**Lattice parameter a, elastic constant C33 and density of crystals of space group I-4m2**

We calculated the lattice parameter a, elastic constant C33 and density of 19 crystals of space group I-4m2 with PET-OMat-S+D3(BJ), using UPET. The results are summarized in the table. Mean atomic masses are derived from the formulas and are not outputs of the calculations.

| crystal | a (Å) | C33 (GPa) | density (g/cm³) | mean atomic mass (u) |
|---|---|---|---|---|
| NbAlO4 | 3.823 | 209.03 | 4.348 | 30.6 |
| Al6GaP7 | 3.856 | 129.63 | 2.627 | 32.0 |
| Al2GaP2N | 3.623 | 135.78 | 3.401 | 33.3 |
| Al2BAsP2 | 3.632 | 178.90 | 3.135 | 33.6 |
| Al5As2P3 | 3.915 | 119.77 | 2.955 | 37.8 |
| Al2GaAsP2 | 3.905 | 121.38 | 3.428 | 43.4 |
| Al2InAsP2 | 4.004 | 107.14 | 3.725 | 50.9 |
| GaIn2N3 | 3.414 | 192.19 | 6.634 | 56.9 |
| Mg3TeSe2 | 4.312 | 52.11 | 3.530 | 59.7 |
| ZnCd6S7 | 4.085 | 74.86 | 4.707 | 68.9 |
| In2BAs2P | 3.883 | 123.19 | 5.294 | 70.2 |
| AlGa2SbAs2 | 4.129 | 88.83 | 4.898 | 73.0 |
| AlIn4As5 | 4.257 | 80.27 | 5.237 | 86.1 |
| ZnHg2S3 | 4.021 | 79.29 | 6.605 | 93.8 |
| Zn2CdTe2Se | 4.291 | 68.44 | 5.657 | 96.2 |
| Ga3In2Sb5 | 4.445 | 64.85 | 5.575 | 104.8 |
| MgCd2Te3 | 4.598 | 44.98 | 5.128 | 105.3 |
| GaIn2Sb3 | 4.532 | 60.37 | 5.593 | 110.8 |
| ZnHg2Te3 | 4.508 | 53.14 | 7.187 | 141.6 |

The highest elastic constant C33 in the table belongs to NbAlO4, at 209.03 GPa, and the lowest to MgCd2Te3, at 44.98 GPa. On the whole, the elastic constant C33 and the lattice parameter a move in opposite directions: a higher elastic constant C33 mostly goes with a smaller lattice parameter a. The trend does not hold for NbAlO4 and Al2GaP2N. Although NbAlO4 has a higher elastic constant C33 (209.03 GPa versus 135.78 GPa), its lattice parameter a is larger, at 3.823 Å compared with 3.623 Å. AlGa2SbAs2 and ZnHg2S3 also run against the tendency: AlGa2SbAs2 has the higher elastic constant C33 (88.83 GPa against 79.29 GPa), yet its lattice parameter a is larger (4.129 Å against 4.021 Å). Taking only the 4 crystals that contain tellurium, the elastic constant C33 averages 54.67 GPa. The remaining crystals average 117.70 GPa.